Comparing band gaps across crystals that contain indium

This table lists the band gaps of 8 crystals that contain indium. The values were calculated with MS2 in VASP 6.6.1. The atomic positions and cells were relaxed with PBEsol beforehand. The calculations did not produce the mean atomic mass. It was worked out from the formula.

| crystal | structure | mean atomic mass (u) | band gap (eV) |
|---|---|---|---|
| InAuSb2 | P3m1 | 138.83 | 0.00 |
| InAlSb2 | R3m | 96.33 | 0.85 |
| AlInSbAs | P3m1 | 84.62 | 0.33 |
| AlInSbP | P3m1 | 73.63 | 0.48 |
| AlInSbN | P3m1 | 69.39 | 0.00 |
| AlGaInP3 | P3m1 | 50.74 | 1.59 |
| ScGa2InO6 | P-3m1 | 39.52 | 2.40 |
| Al7InN8 | P4/mmm | 25.98 | 2.74 |

In the series AlInSbN 0.00 eV, AlInSbP 0.48 eV, AlInSbAs 0.33 eV, one element is replaced by the next one down its group. The band gap rises at some steps and falls at others. In most cases, a higher mean atomic mass goes with a smaller band gap. One exception can be seen when InAlSb2 is compared with AlInSbN. InAlSb2 has the higher mean atomic mass, 96.33 u against 69.39 u. But its band gap is larger, 0.85 eV against 0.00 eV.